Volume per atom and density of crystals of space group Pnma: calculated values

The table lists the volume per atom and density of 12 crystals of space group Pnma, calculated with PBEsol in GPAW.

\begin{tabular}{lrr}
\hline
crystal & volume per atom (Å³) & density (g/cm³) \\
\hline
FeP & 11.094 & 6.5 \\
Nb2C & 13.711 & 8.0 \\
ZrVP & 14.927 & 6.4 \\
RuAs & 14.930 & 9.8 \\
Pt2Ge & 15.334 & 16.7 \\
PdGe & 15.821 & 9.4 \\
ZrP2 & 16.217 & 5.2 \\
YCu & 20.740 & 6.1 \\
SrGaIn & 25.799 & 5.8 \\
SrCaSn & 33.803 & 4.0 \\
Sr2Sn & 36.655 & 4.4 \\
RbBaI3 & 45.209 & 4.4 \\
\hline
\end{tabular}

The extremes of density are 16.7 g/cm³ for Pt2Ge and 4.0 g/cm³ for SrCaSn. Crystals with a higher density mostly have a smaller volume per atom. The tendency does not hold for Pt2Ge and FeP. Although Pt2Ge has the higher density, 16.7 g/cm³ against 6.5 g/cm³, its volume per atom of 15.334 Å³ is larger than the 11.094 Å³ of FeP. The higher density of Pt2Ge compared with FeP, despite a larger volume per atom, follows from heavier atoms: 154.26 u against 43.41 u on average. Density is the ratio of mean atomic mass to volume per atom. For the 3 crystals that contain strontium, the mean density is 4.7 g/cm³, compared with 8.1 g/cm³ for the others.